**Table of electron affinity and ionisation energy for films that contain indium**

This table gives the electron affinity and ionisation energy of 8 films that contain indium as calculated with PBE in GPAW 26.7.0. The geometries come from a prior relaxation with PBEsol, a method other than the one used for the properties.

| crystal | crystal structure | film | electron affinity (eV) | ionisation energy (eV) |
|---|---|---|---|---|
| In3SbAsP(100) | Imm2 | 10.9 Å | 4.1 | 4.6 |
| In2SbP(11-20) | R3m | 8.7 Å | 3.7 | 4.7 |
| GaInAsP(11-20) | P3m1 | 8.1 Å | 3.7 | 5.2 |
| InAgTeS(11-20) | R3m | 4.0 Å | 3.2 | 5.8 |
| In2CdSe4(101) | I-42m | 10.4 Å | 4.5 | 5.5 |
| Ga2InSb3(100) | Imm2 | 4.4 Å | 3.6 | 4.6 |
| Ga2In2Sb3As(11-20) | – | 9 Å, As at the surface | 3.8 | 4.9 |
| Al2In3As2P3(010) | Cm | 6.1 Å | 4.6 | 5.2 |

If only the 4 crystals that contain antimony are taken, the mean ionisation energy is 4.7 eV. For the crystals that remain it is 5.4 eV. The ionisation energy and the electron affinity show no clear relation in this table.